## Calculated net spin moments per atom of crystals that contain nickel

Using LDA in GPAW 26.7.0, we obtained the net spin moments per atom of 14 crystals that contain nickel. The table shows them. Structural relaxation was done separately, with PBEsol. The column for mean atomic mass is derived from the formula rather than calculated.

| crystal | structure | mean atomic mass (u) | net moment per atom (μB) |
|---|---|---|---|
| Ni2PdPt | C2/m | 105 | 0.497 |
| Ba2NiMoO6 | Fm-3m | 53 | 0.200 |
| Co4NiCu2Pt | P2/m | 77 | 0.909 |
| CoNiSi2 | Pmm2 | 43 | 0.000 |
| Co6NiPd | Pmm2 | 65 | 1.347 |
| FeCo2NiB2 | Cm | 42 | 0.538 |
| RbNiCl3 | P6_3/mmc | 50 | 0.400 |
| FeCoNiPt | Pmmm | 92 | 1.354 |
| Cr2NiS4 | spinel | 42 | 0.585 |
| Co2NiPt | P3m1 | 93 | 1.066 |
| Co3Ni | Imm2 | 59 | 1.350 |
| Ni3Pt | Cu3Au type | 93 | 0.520 |
| CoNi2Rh | Heusler | 70 | 0.814 |
| Ti2Ta2Co5Ni | P4mm | 81 | 0.028 |

No clear trend connects the net spin moment per atom with the mean atomic mass in this set. The net spin moment per atom ranges from 0.000 μB for CoNiSi2 to 1.354 μB for FeCoNiPt.